Computed band gap and lattice parameter a of selected crystals of space group Imma that contain oxygen

The table below lists the band gap and lattice parameter a of 9 crystals of space group Imma that contain oxygen, all calculated with LDA in CP2K 2026.2.

```
crystal	band gap (eV)	a (Å)
AlCuSnO4	0.000	5.741
Zr2CO	0.000	6.462
CdNiO4	0.000	5.127
Ca3GeO	0.000	6.558
GaInCdO4	1.117	6.130
MgTiO3	1.942	5.334
Mg2SnO4	2.649	6.013
MgScGaO4	3.352	5.965
LaYI2O2	3.504	5.624
```

The 3 crystals that contain magnesium have a mean band gap of 2.648 eV, whereas the others have a mean of 0.770 eV. I could not find a clear connection between the lattice parameter a and the band gap in these results.